The densities of states near the Fermi level of crystals that contain yttrium

For 7 crystals that contain yttrium, we calculated the densities of states near the Fermi level with PW91, using SIESTA 5.4.2. The results are collected in the table below. All structures were taken from an earlier relaxation with PBEsol. Unlike the calculated values, the mean atomic mass comes from the formula rather than from the calculations.

| crystal | mean atomic mass (u) | DOS within 0.2 eV of the Fermi level (states/eV per atom) |
|---|---|---|
| YZrPt2 (Amm2) | 142.57 | 0.68 |
| YScFe4 (F-43m) | 59.54 | 0.85 |
| YFe2Si2 (I4/mmm) | 51.35 | 0.91 |
| Y2Co2S3O3 (P-4m2) | 43.99 | 0.64 |
| Y2Fe2S3O3 (P-4m2) | 43.37 | 0.68 |
| Y2V2S3O3 (P-4m2) | 42.39 | 0.37 |
| YSc4N5 (I4/mmm) | 33.88 | 0.02 |

The density of states near the Fermi level and the mean atomic mass largely go together in this set: a higher density of states near the Fermi level usually comes with a higher mean atomic mass. One exception is given by YFe2Si2 and YZrPt2: the density of states near the Fermi level is higher for YFe2Si2 (0.91 states/eV per atom) than for YZrPt2 (0.68 states/eV per atom), while the mean atomic mass is lower for YFe2Si2 (51.35 u) than for YZrPt2 (142.57 u). The density of states near the Fermi level is highest for YFe2Si2 (0.91 states/eV per atom) and lowest for YSc4N5 (0.02 states/eV per atom). Averaged over the 3 crystals that contain iron, the density of states near the Fermi level is 0.81 states/eV per atom. For the remaining crystals it is 0.43 states/eV per atom.